### Calculated surface energy and mean nearest-neighbour distance of films that contain nitrogen

Calculations with PET-OMat-S+D3(BJ) in UPET have given us the surface energy and mean nearest-neighbour distance of 12 films that contain nitrogen, which are set out in the table below.

| crystal | crystal structure | film | surface energy (J/m²) | mean nearest-neighbour distance (Å) |
|---|---|---|---|---|
| NaNO2(100) | Imm2 | 8.9 Å | 0.3 | 1.5539 |
| Ca2IN(11-20) | R-3m | 5.6 Å | 0.9 | 2.5351 |
| Y2AlGaN4(010) | Cm | 7.0 Å | 1.1 | 1.9593 |
| Si2CN4(100) | Aea2 | 5.5 Å | 1.4 | 1.4673 |
| SrSiN2(010) | P2_1/c | 3.6 Å | 1.6 | 1.8571 |
| Al2InN3(11-20) | P3m1 | 6.5 Å | 1.9 | 1.8766 |
| B3PN2(100) | Imm2 | 4.1 Å | 1.9 | 1.5786 |
| Si2N2O(010) | Cmc2_1 | 5.5 Å | 2.3 | 1.6385 |
| MgSiN2(100) | Pna2_1 | 10.6 Å | 2.3 | 1.7805 |
| Si2GeN4(010) | P2_1/m | 6.0 Å | 2.7 | 1.6925 |
| ZrRuN2(11-20) | R-3m | 6.6 Å | 3.1 | 2.1094 |
| Sc3In2N5(100) | C2/m | 14.0 Å | 3.2 | 2.1544 |

Among these crystals, Sc3In2N5(100) has the highest surface energy, at 3.2 J/m², while NaNO2(100) has the lowest, at 0.3 J/m². Knowing the mean nearest-neighbour distance of a crystal in this table tells us little about its surface energy. NaNO2(100) and B3PN2(100) have almost the same mean nearest-neighbour distance (1.5539 Å and 1.5786 Å), yet their surface energy differs clearly, at 0.3 J/m² and 1.9 J/m².